Below we give the estimated Vickers hardness, Poisson's ratio, mean nearest-neighbour distance and transverse speed of sound for 11 crystals that contain phosphorus, as calculated with SevenNet-l3i5 in SevenNet 0.13.0.

| crystal | structure | estimated Vickers hardness (GPa) | Poisson's ratio | mean nearest-neighbour distance (Å) | transverse speed of sound (km/s) |
|---|---|---|---|---|---|
| B4P3N | P-43m | 19 | 0.187 | 1.766 | 6.4 |
| Ga2InP3 | P6_3mc | 5 | 0.268 | 2.423 | 2.9 |
| In7As3P4 | R3m | 4 | 0.279 | 2.601 | 2.4 |
| Al4SbP3 | Amm2 | 5 | 0.283 | 2.419 | 3.4 |
| Al3Ga3AsP5 | Cm | 6 | 0.284 | 2.383 | 3.4 |
| Ga6PN5 | Cm | 10 | 0.290 | 1.996 | 3.5 |
| Al3Ga3As5P | Cm | 5 | 0.291 | 2.448 | 2.8 |
| Al2SbP | P-4m2 | 4 | 0.293 | 2.495 | 3.0 |
| Al5GaPN5 | Cm | 12 | 0.294 | 1.945 | 4.7 |
| Al8As7P | P3m1 | 5 | 0.298 | 2.447 | 3.0 |
| AlB2P3 | Imm2 | 11 | 0.299 | 2.030 | 5.0 |

Of all entries, In7As3P4 shows the largest mean nearest-neighbour distance, at 2.601 Å, while B4P3N shows the smallest mean nearest-neighbour distance, at 1.766 Å. A larger mean nearest-neighbour distance mostly goes with a lower estimated Vickers hardness in this set. The trend does not hold for AlB2P3 and Ga6PN5. Although the mean nearest-neighbour distance of AlB2P3 is larger (2.030 Å against 1.996 Å), its estimated Vickers hardness is higher (11 GPa against 10 GPa).